For each of 9 crystals of space group P2/m, the following table gives the Young's modulus and maximum zone-centre phonon frequency without LO shift as calculated with PET-OMAD-S in UPET.

| crystal | Young's modulus (GPa) | max. phonon at Γ, no LO shift (cm⁻¹) |
|---|---|---|
| Y6ScAlN8 | 273.0 | 604.6 |
| HfPd2PtGe2 | 85.2 | 222.2 |
| TiPd2PtGe2 | 93.2 | 249.9 |
| ScTaMo2 | 146.0 | 264.4 |
| ZrW2MoN4 | 473.6 | 606.6 |
| Ti2NbWO8 | 241.7 | 686.4 |
| ZrPd2PtGe2 | 64.4 | 234.3 |
| Cu5Pt | 147.8 | 259.6 |
| TaMo5 | 232.8 | 249.7 |

Among these crystals, Ti2NbWO8 has the highest maximum zone-centre phonon frequency without LO shift, 686.4 cm⁻¹, and HfPd2PtGe2 the lowest maximum zone-centre phonon frequency without LO shift, 222.2 cm⁻¹. There is a general tendency for the maximum zone-centre phonon frequency without LO shift to be higher where the Young's modulus is higher.

One deviation concerns TaMo5 and ScTaMo2, where the Young's modulus is higher for TaMo5 (232.8 GPa, compared with 146.0 GPa for ScTaMo2) but the maximum zone-centre phonon frequency without LO shift of TaMo5 (249.7 cm⁻¹) is lower than that of ScTaMo2 (264.4 cm⁻¹). Going down the group of the exchanged element, the maximum zone-centre phonon frequency without LO shift drops with every step (TiPd2PtGe2 249.9 cm⁻¹, ZrPd2PtGe2 234.3 cm⁻¹, HfPd2PtGe2 222.2 cm⁻¹). Splitting the table into the 4 crystals that contain platinum and the rest gives mean values of maximum zone-centre phonon frequency without LO shift of 241.5 cm⁻¹ and 482.3 cm⁻¹, respectively.